Gap between filled and empty levels and distance to the site's neighbours computed for nitrogen-doped crystals

This table lists the gap between filled and empty levels and distance to the site's neighbours of 9 nitrogen-doped crystals, calculated with r2SCAN in the unnamed plane-wave code.

```
crystal    crystal structure                     defect  gap between filled and empty levels (eV)  mean distance to neighbours (Å)
GeO2                P4_2/mnm  N-doped, cell of 24 atoms                                      1.67                           1.9186
ZnSiO3                  Imm2  N-doped, cell of 50 atoms                                      1.57                           1.9618
Lu2TaNbO8                 P2  N-doped, cell of 24 atoms                                      1.25                           1.9896
TiNiO3                   R-3  N-doped, cell of 40 atoms                                      0.44                           1.9750
MgZnO2                P4/mmm  N-doped, cell of 32 atoms                                      0.36                           2.1125
Ti3O                   P-31c  N-doped, cell of 48 atoms                                      0.00                           2.0824
PdS                   P4_2/m  N-doped, cell of 32 atoms                                      0.00                           2.0803
SiC                 wurtzite  N-doped, cell of 36 atoms                                      0.00                           1.9082
VAg3O4                  C2/c  N-doped, cell of 32 atoms                                      0.00                           1.7631
```

Of the crystals listed, N-doped MgZnO2 has the largest distance to the site's neighbours (2.1125 Å) and N-doped VAg3O4 the smallest (1.7631 Å). These data do not suggest a clear dependence of the distance to the site's neighbours on the gap between filled and empty levels.